## Results for crystals of space group P-1 that contain fluorine: density, volume per atom and lattice parameter b

The density, volume per atom and lattice parameter b of 7 crystals of space group P-1 that contain fluorine were computed in the unnamed code at the PBEsol level and are listed here.

| crystal | density (g/cm³) | volume per atom (Å³) | b (Å) |
|---|---|---|---|
| RbKAs2F12 | 3.43 | 15.19 | 5.003 |
| CsKAs2F12 | 3.54 | 16.14 | 5.085 |
| CuSnF6 | 4.53 | 13.58 | 5.197 |
| TiCuF6 | 3.55 | 13.16 | 5.232 |
| CuPbF6 | 5.42 | 14.75 | 5.373 |
| Mn3OF5 | 4.21 | 12.10 | 5.746 |
| Na4CuPdF8 | 3.83 | 12.80 | 5.802 |

Where the lattice parameter b is larger, the volume per atom is usually smaller. The tendency fails for CsKAs2F12 and RbKAs2F12. Although CsKAs2F12 has the larger lattice parameter b, 5.085 Å against 5.003 Å, its volume per atom of 16.14 Å³ is larger than the 15.19 Å³ of RbKAs2F12. The lattice parameter b ranges from 5.003 Å for RbKAs2F12 to 5.802 Å for Na4CuPdF8.